Calculations with LDA, run in Quantum ESPRESSO, provide the work function and surface energy of the 7 films that contain nickel listed below.

```json
[
  {"crystal": "K2NiAs2(100)", "crystal structure": "Cmcm", "film": "9.6 Å", "work function (eV)": 3.159, "surface energy (J/m²)": 0.4},
  {"crystal": "Y2Ni2SiTe(11-20)", "crystal structure": "R3m", "film": "6.4 Å", "work function (eV)": 3.675, "surface energy (J/m²)": 1.5},
  {"crystal": "TiNi(001)", "crystal structure": "Cmcm", "film": "4.6 Å", "work function (eV)": 4.044, "surface energy (J/m²)": 2.1},
  {"crystal": "Fe2Ni(10-10)", "crystal structure": "CdI2 type", "film": "10.1 Å", "work function (eV)": 4.611, "surface energy (J/m²)": 2.8},
  {"crystal": "Al5Ni2(11-20)", "crystal structure": "R-3m", "film": "4.2 Å", "work function (eV)": 4.622, "surface energy (J/m²)": 1.6},
  {"crystal": "VNi2(001)", "crystal structure": "Immm", "film": "14.8 Å", "work function (eV)": 5.271, "surface energy (J/m²)": 3.3},
  {"crystal": "NiPt(10-10)", "crystal structure": "R-3m", "film": "3.8 Å", "work function (eV)": 5.615, "surface energy (J/m²)": 2.5}
]
```

The surface energy ranges from 0.4 J/m² for K2NiAs2(100) to 3.3 J/m² for VNi2(001). A larger work function is usually accompanied by a higher surface energy in this table. Not every crystal fits. Al5Ni2(11-20) has a larger work function than TiNi(001) (4.622 eV against 4.044 eV), but a lower surface energy (1.6 J/m² against 2.1 J/m²). Although the work function of Fe2Ni(10-10) (4.611 eV) is close to that of Al5Ni2(11-20) (4.622 eV), the two differ markedly in surface energy, with 2.8 J/m² and 1.6 J/m².